### Computed maximum instantaneous d-shell moment, Sommerfeld coefficient and quasiparticle mass enhancement for a set of crystals of two elements

The table below collects the calculated maximum instantaneous d-shell moment, Sommerfeld coefficient and quasiparticle mass enhancement of 14 crystals of two elements, obtained with PBEsol+DMFT in w2dynamics. Before these calculations, the structures were relaxed with another method, r2SCAN. The DMFT results are for the paramagnetic state at 600 K.

| crystal | max. instantaneous moment of a d shell (μB) | Sommerfeld coefficient γ (mJ/(K²·mol of atoms)) | mass enhancement |
|---|---|---|---|
| GaNi3 (Cu3Au type) | 1.0 | 5.9 | 1.7 |
| Co2B (Pnma) | 1.5 | 6.1 | 1.6 |
| Cr4Al3 (I4/mmm) | 2.2 | 4.6 | 1.6 |
| VCu3 (P4/mmm) | 2.0 | 2.2 | 1.3 |
| TiAl (P4/mmm) | 1.7 | 2.9 | 1.3 |
| CoGe2 (rutile) | 1.3 | 1.4 | 1.3 |
| VW (Cmmm) | 1.8 | 2.7 | 1.2 |
| VSi2 (Fddd) | 1.8 | 1.5 | 1.2 |
| Ti2N (CdI2 type) | 1.5 | 3.7 | 1.2 |
| Mo3N (P6_322) | 1.8 | 1.9 | 1.1 |
| NbGe2 (P6_222) | 1.7 | 1.3 | 1.1 |
| NbSi2 (I4/mmm) | 1.7 | 0.7 | 1.1 |
| NbTe4 (P4/mcc) | 1.7 | 0.6 | 1.1 |
| NbB (rock salt) | 1.6 | 0.5 | 1.0 |

As a rule, the quasiparticle mass enhancement tends to be larger where the Sommerfeld coefficient is larger. Against this tendency, VW has a larger Sommerfeld coefficient than CoGe2 (2.7 mJ/(K²·mol of atoms) against 1.4 mJ/(K²·mol of atoms)) but a smaller quasiparticle mass enhancement (1.2 against 1.3). The Sommerfeld coefficient ranges from 0.5 mJ/(K²·mol of atoms) for NbB to 6.1 mJ/(K²·mol of atoms) for Co2B. Among the 4 crystals that contain niobium, the mean Sommerfeld coefficient is 0.8 mJ/(K²·mol of atoms), compared with 3.3 mJ/(K²·mol of atoms) for the remaining ones.